### Density and mean nearest-neighbour distance of crystals of space group P-42m

Below are the density and mean nearest-neighbour distance of 6 crystals of space group P-42m. The calculations used AM05 as implemented in SIESTA. The mean atomic mass was obtained from the formula and is not an output of the runs.

```
crystal     mean atomic mass (u)  density (g/cm³)  mean nearest-neighbour distance (Å)
Si14GeC                     29.9             2.63                                2.231
Si14GeSn                    36.5             2.86                                2.383
Si14GePb                    42.1             3.27                                2.387
Cu2ZnSnS4                   54.9             4.59                                2.318
AlGaIn2As4                  78.3             5.00                                2.531
AlGaIn2Sb4                 101.7             5.23                                2.727
```

- The mean nearest-neighbour distance is largest for AlGaIn2Sb4, at 2.727 Å, and smallest for Si14GeC, at 2.231 Å.
- The mean nearest-neighbour distance and the mean atomic mass tend to rise together: a larger mean nearest-neighbour distance usually comes with a higher mean atomic mass.
- Si14GeSn and Cu2ZnSnS4 go against this tendency. Si14GeSn has the larger mean nearest-neighbour distance (2.383 Å against 2.318 Å), yet its mean atomic mass is lower: 36.5 u against 54.9 u.

Keep in mind that such calculations do not show whether a crystal can be made. Some of the crystals listed exist only on paper.